This table gives the minimum optical phonon frequency and band gap of 10 crystals of four elements. The figures were calculated, using r2SCAN+D3(BJ) within GPAW. The mean atomic mass in the table is not a calculated result. It follows directly from the chemical formula.

| crystal | structure | min. optical phonon at Γ (cm⁻¹) | mean atomic mass (u) | band gap (eV) |
|---|---|---|---|---|
| ZnHg2Te2S | P3m1 | 11.7 | 126 | 0.000 |
| GaTlAsP | Pmm2 | 51.1 | 95 | 0.000 |
| W2Te2SeS | P3m1 | 23.1 | 122 | 0.588 |
| AlGaSbP | Pmm2 | 82.5 | 62 | 0.634 |
| Na2Ag2TeSe | P4mm | 52.3 | 78 | 0.657 |
| Al3BAs2P2 | P3m1 | 70.9 | 38 | 0.979 |
| Zn3HgSe2S2 | P3m1 | 26.6 | 77 | 1.224 |
| AlGaInP3 | P3m1 | 60.4 | 51 | 1.588 |
| Mg3HgSe2S2 | P3m1 | 28.5 | 62 | 1.690 |
| Ca2H2BrCl | P4mm | 113.2 | 33 | 4.442 |

- The minimum optical phonon frequency and the mean atomic mass tend to move in opposite directions: a higher minimum optical phonon frequency mostly goes with a lower mean atomic mass.
- The trend does not hold for GaTlAsP and Zn3HgSe2S2. Although the minimum optical phonon frequency of GaTlAsP is higher (51.1 cm⁻¹ against 26.6 cm⁻¹), its mean atomic mass of 95 u is higher than the 77 u of Zn3HgSe2S2.
- Of the crystals in the table, 4 contain sulfur. Their minimum optical phonon frequency averages 22.5 cm⁻¹, against 71.7 cm⁻¹ for the others.